## Calculated change in volume per atom, distance to the site's neighbours and maximum gap near the Fermi level of point defects in crystals that contain zirconium

Listed below are 16 point defects in crystals that contain zirconium together with their change in volume per atom, distance to the site's neighbours and maximum gap near the Fermi level, as calculated with r2SCAN+D3(BJ)-ATM in the unnamed plane-wave code.

| crystal | crystal structure | defect | change in volume (%) | mean distance to neighbours (Å) | max. gap near the Fermi level (eV) |
|---|---|---|---|---|---|
| ZrO2 | P4_2/nmc | Sn-doped, cell of 48 atoms | 0.37 | 2.01 | 4.675 |
| BaSrZr2O6 | I-42m | Ta-doped, cell of 40 atoms | −0.70 | 2.01 | 3.927 |
| BaZrO3 | cubic perovskite | Br-doped, cell of 40 atoms | 3.26 | 2.51 | 3.547 |
| Ba2ZrSnO6 | Fm-3m | Nb-doped, cell of 40 atoms | −0.10 | 2.05 | 3.538 |
| ZrHf2TiO8 | P-42m | Ta-doped, cell of 48 atoms | −0.45 | 2.18 | 3.488 |
| ZrSiO4 | I4_1/a | S-doped, cell of 24 atoms | 5.04 | 2.16 | 3.353 |
| ZrGeO4 | P4/nbm | Bi-doped, cell of 24 atoms | 5.58 | 2.09 | 2.281 |
| Zr3Hf3N4O6 | Cm | C-doped, cell of 32 atoms | 0.64 | 2.18 | 1.949 |
| ZrHf2S6 | P-3m1 | Cl-doped, cell of 36 atoms | −0.15 | 2.68 | 1.166 |
| ZrSeS | C2/m | 8.33% N | −1.50 | 2.05 | 1.066 |
| LiZrAlPd | F-43m | Na-doped, cell of 32 atoms | 1.17 | 2.80 | 0.891 |
| ZrHf3Se3S5 | Cm | Sc-doped, cell of 24 atoms | −1.32 | 2.61 | 0.640 |
| ZrTiS4 | P-3m1 | Bi-doped, cell of 24 atoms | 4.00 | 2.66 | 0.638 |
| Zr3Se4S2 | R3 | Sb-doped, cell of 36 atoms | 0.18 | 2.90 | 0.383 |
| ZrTiSe2S2 | P3m1 | Br-doped, cell of 24 atoms | 1.66 | 2.71 | 0.316 |
| ZrGeTe4 | Cmc2_1 | Bi-doped, cell of 36 atoms | −0.55 | 3.02 | 0.295 |

With a distance to the site's neighbours of 2.01 Å for Ta-doped BaSrZr2O6 and 2.05 Å for ZrSeS with 8.33% N, the two crystals are close in this respect, but their maximum gap near the Fermi level values of 3.927 eV and 1.066 eV are clearly apart. There is a general tendency for the maximum gap near the Fermi level to be smaller where the distance to the site's neighbours is larger. Compare Br-doped BaZrO3 with ZrSeS with 8.33% N. Although Br-doped BaZrO3 has the larger distance to the site's neighbours (2.51 Å versus 2.05 Å), its maximum gap near the Fermi level of 3.547 eV is larger than that of ZrSeS with 8.33% N, which is 1.066 eV. For the 8 crystals that contain oxygen, the distance to the site's neighbours averages 2.15 Å. The other crystals in the table average 2.68 Å.